Table of maximum atomic spin moment, elastic constant C12 and elastic constant C11 for crystals that contain molybdenum

Listed here are 10 crystals that contain molybdenum with their maximum atomic spin moment, elastic constant C12 and elastic constant C11, all calculated with PBEsol using VASP.

```
crystal             max. spin moment of an atom (μB)  C12 (GPa)  C11 (GPa)
HfMoN2F2 (P-4m2)                                1.64        241      354.8
BaMoP2O8 (P-3m1)                                1.63         77      171.5
CrMoC2 (P4/mmm)                                 1.75        246      525.1
FePt2Mo (P4/mmm)                                2.90         87      524.0
Rb4MoS4 (P-43m)                                 1.34          9       31.8
Ba2NiMoO6 (Fm-3m)                               1.56        108      227.5
Ta2CoMo (Heusler)                               0.87        167      370.8
Co3Mo (Cu3Au type)                              0.20        209      444.9
Sr2NiMoO6 (Fm-3m)                               1.55        108      261.2
Fe3Mo (Cu3Au type)                              0.66        235      376.5
```

Where the elastic constant C11 is higher, the elastic constant C12 is generally higher too. One departure from the tendency involves FePt2Mo and HfMoN2F2. Although FePt2Mo has the higher elastic constant C11 of the two, at 524.0 GPa against 354.8 GPa, its elastic constant C12 of 87 GPa is lower than the 241 GPa of HfMoN2F2. Averaged over the 3 crystals that contain oxygen, the elastic constant C12 is 98 GPa. For the others the mean is 171 GPa. Compare CrMoC2 and FePt2Mo: the elastic constant C11 differs little (525.1 GPa against 524.0 GPa), while the elastic constant C12 differs markedly (246 GPa against 87 GPa). At 246 GPa, the elastic constant C12 of CrMoC2 is the highest in the table. The elastic constant C12 of Rb4MoS4, at 9 GPa, is the lowest.